Calculated values of band gap, volume per atom and formation energy follow for 10 crystals of space group P-4m2. Method: PBEsol. Program: Quantum ESPRESSO. The calculations do not give the mean atomic mass. The formula fixes it. Expect the PBEsol band gaps to be smaller than measured gaps, as is usual for this method.

```
crystal	mean atomic mass (u)	band gap (eV)	volume per atom (Å³)	formation energy (eV/atom)
Ga2AsP	61.34	1.04	21.3	-0.355
MgCdO2	42.18	0.98	13.9	-1.815
AlAgS2	49.74	1.42	20.7	-0.731
HgSnSe2	119.31	0.00	32.8	-0.116
Sr3Zr3In2N2	79.42	0.00	21.8	-0.611
YGaN2	46.66	0.39	14.5	-0.910
NbV5Ni2	58.13	0.00	12.9	-0.124
SiSnC2	42.70	1.05	12.9	0.341
CsYCdN2	72.45	0.21	23.9	-0.429
Ge3Sn	84.15	0.00	25.6	0.041
```

Crystals with a higher mean atomic mass mostly have a smaller band gap. AlAgS2 and MgCdO2 go against this. AlAgS2 has the higher mean atomic mass (49.74 u against 42.18 u), yet its band gap is larger: 1.42 eV against 0.98 eV.